We calculate the maximum gap near the Fermi level, distance to the site's neighbours and change in volume per atom of 13 point defects in crystals that contain oxygen with PBE, using VASP, and collect the results below.

```
crystal	crystal structure	defect	max. gap near the Fermi level (eV)	mean distance to neighbours (Å)	change in volume (%)
TiSnPb2O6	I4mm	8.33% F	1.3	2.2402	3.8
CaPtB2O6	R-3	25% Si	1.9	1.6260	3.6
Al2O3	R-3c	Sc-doped, cell of 40 atoms	5.6	2.0761	2.3
Cu2S3O12	R-3	Cd-doped, cell of 34 atoms	4.3	2.3008	2.1
Al2SiO5	Pnma	Ge-doped, cell of 32 atoms	4.4	1.7546	1.5
Ga3InO6	Cm	16.7% Si	1.6	1.6738	0.8
Si3SnO8	C2/m	6.25% N	1.7	1.9101	0.8
MgZn2CdO4	Pm	12.5% Cu	0.2	2.0480	-0.1
HfSiO4	Cmmm	Sc-doped, cell of 24 atoms	2.1	2.0904	-0.2
MgZnO2	Cm	25% Li, −2% biaxial strain in the (10-10) plane	2.1	1.9928	-1.0
HfO2	P2_1/c	25% Nb	2.9	2.1356	-1.0
BaO	rock salt	Ca-doped, cell of 32 atoms	2.1	2.6080	-2.2
SiO2	P4_12_12	B-doped, cell of 24 atoms	5.3	1.4623	-5.9
```

The maximum gap near the Fermi level ranges from 0.2 eV for MgZn2CdO4 with 12.5% Cu up to 5.6 eV for Sc-doped Al2O3. In this set the change in volume per atom does not follow the maximum gap near the Fermi level in any clear way.